### Table of crystals that contain sulfur with their band gap, effective hole mass and effective electron mass

For 7 crystals that contain sulfur, the table gives the band gap, effective hole mass and effective electron mass that PBEsol calculations in GPAW 26.7.0 yield. We take the mean atomic mass from the chemical formula. No calculation is needed for it.

```
crystal	structure	band gap (eV)	mean atomic mass (u)	hole mass (mₑ)	electron mass (mₑ)
BaMoS4	I4_1/a	0.931	60.3	1.1	1.46
CdSe4S	Pmn2_1	0.692	76.7	0.5	0.41
YS2	C2/m	1.697	51.0	1.1	0.40
BeS2	Cccm	0.929	24.4	0.2	0.24
MgZn4Hg3S8	Pm	0.718	71.5	0.3	0.11
Zn2Cd2Te2SeS	P3m1	0.623	90.2	0.2	0.09
MgCd4HgSe3S3	Cm	0.696	84.0	0.2	0.09
```

The band gap ranges from 0.623 eV for Zn2Cd2Te2SeS to 1.697 eV for YS2. Crystals with a larger band gap mostly have a lower mean atomic mass. The tendency does not hold for BaMoS4 and BeS2. Although BaMoS4 has a larger band gap (0.931 eV against 0.929 eV), its mean atomic mass is higher than that of BeS2 (60.3 u against 24.4 u). Compare BaMoS4 and BeS2: the band gap is 0.931 eV and 0.929 eV, nearly equal, while the mean atomic mass is 60.3 u and 24.4 u. The mean band gap is 0.670 eV among the 3 crystals that contain selenium, compared with 1.069 eV among the others. Band gaps calculated with PBEsol are usually smaller than measured ones.